# Crystals that contain lithium compared by band gaps

We calculated the band gaps for 7 crystals that contain lithium, using PBEsol in CP2K, and collected the results in the table that follows. The geometries used here come from an earlier relaxation with HSE06. The mean atomic mass is just the formula worked out, not something the calculations produce.

```json
[
  {"crystal": "LiNbN2", "structure": "R-3m", "band gap (eV)": 1.056, "mean atomic mass (u)": 32.0},
  {"crystal": "K7LiO4", "structure": "P-43m", "band gap (eV)": 1.929, "mean atomic mass (u)": 28.7},
  {"crystal": "K5Li3O4", "structure": "P-43m", "band gap (eV)": 2.117, "mean atomic mass (u)": 23.4},
  {"crystal": "Li2SeC2SN2", "structure": "P1", "band gap (eV)": 4.241, "mean atomic mass (u)": 22.1},
  {"crystal": "Li2SeC2SN2", "structure": "Pm", "band gap (eV)": 4.181, "mean atomic mass (u)": 22.1},
  {"crystal": "KLi7O4", "structure": "P-43m", "band gap (eV)": 3.958, "mean atomic mass (u)": 12.6},
  {"crystal": "Li2O", "structure": "antifluorite", "band gap (eV)": 5.136, "mean atomic mass (u)": 10.0}
]
```

Of all the crystals here, the band gap is largest for Li2O (5.136 eV) and smallest for LiNbN2 (1.056 eV). Looking across the table, a higher mean atomic mass tends to come with a smaller band gap. The tendency does not hold for every pair. Li2SeC2SN2 (P1) has the higher mean atomic mass (22.1 u against 12.6 u for KLi7O4), yet its band gap of 4.241 eV is larger than that of KLi7O4, at 3.958 eV.